Density of states near the Fermi level and Fermi velocity for a set of crystals of space group R-3m

We calculate the density of states near the Fermi level and Fermi velocity of 14 crystals of space group R-3m. We use PBE and run the calculations in SIESTA. The table below shows the results. PBEsol provides the relaxed structures. The calculations here start from them. Mean atomic mass is a property of the formula. It is not an output of the calculations.

<table>
<tr><th>crystal</th><th>DOS within 0.2 eV of the Fermi level (states/eV per atom)</th><th>mean atomic mass (u)</th><th>mean Fermi velocity (×10⁵ m/s)</th></tr>
<tr><td>AuPt</td><td>0.6</td><td>196.0</td><td>6.80</td></tr>
<tr><td>AgPt</td><td>0.4</td><td>151.5</td><td>8.47</td></tr>
<tr><td>CuPt</td><td>0.4</td><td>129.3</td><td>7.74</td></tr>
<tr><td>Ta2C</td><td>0.6</td><td>124.6</td><td>3.84</td></tr>
<tr><td>TiTa</td><td>1.5</td><td>114.4</td><td>4.22</td></tr>
<tr><td>LaPd2Si</td><td>0.5</td><td>95.0</td><td>5.72</td></tr>
<tr><td>MnNi2Pt</td><td>1.3</td><td>91.9</td><td>2.61</td></tr>
<tr><td>AlCu2Pt</td><td>0.4</td><td>87.3</td><td>6.41</td></tr>
<tr><td>La2CCl</td><td>0.4</td><td>81.3</td><td>5.04</td></tr>
<tr><td>TaNbC2</td><td>0.3</td><td>74.5</td><td>7.66</td></tr>
<tr><td>CoGe</td><td>0.8</td><td>65.8</td><td>3.52</td></tr>
<tr><td>AlWN2</td><td>0.2</td><td>59.7</td><td>6.87</td></tr>
<tr><td>NbMoN2</td><td>0.6</td><td>54.2</td><td>5.59</td></tr>
<tr><td>Ti2CO</td><td>0.4</td><td>30.9</td><td>4.89</td></tr>
</table>

MnNi2Pt shows the lowest Fermi velocity, 2.61 ×10⁵ m/s. AgPt shows the highest, 8.47 ×10⁵ m/s. As a rule, a higher Fermi velocity comes with a lower density of states near the Fermi level. The rule is a tendency, not a law. An exception is AuPt against Ti2CO: AuPt has the higher Fermi velocity of the two (6.80 ×10⁵ m/s against 4.89 ×10⁵ m/s), yet its density of states near the Fermi level of 0.6 states/eV per atom is higher than that of Ti2CO (0.4 states/eV per atom).